The table below gives the band gap and electron affinity of 9 films that contain silver, calculated with HISS in the unnamed code. The structures used here had already been relaxed with another method, HSE06.

```
crystal,crystal structure,film,band gap (eV),electron affinity (eV)
GaAg2BS4(100),I-4,11.0 Å,2.54,4.11
BeAg2SnS4(100),I-4,11.3 Å,2.92,3.47
Ag2SeO4(001),Fddd,9.4 Å,3.54,4.57
AlAgHg2S4(100),I-42m,5.8 Å,3.56,3.86
AlAgO2(10-10),P6_3/mmc,7.5 Å,3.16,3.06
InAg2BS4(100),I-4,13.9 Å,2.78,3.33
Ag2GeTeS2(100),Imm2,8.3 Å,2.27,4.09
Ag2SiSe3(100),Cmc2_1,18.0 Å,2.39,3.88
Ag3AsS4(100),Pmn2_1,7.7 Å,3.20,3.67
```

For this set of crystals, band gap and electron affinity appear to be unrelated.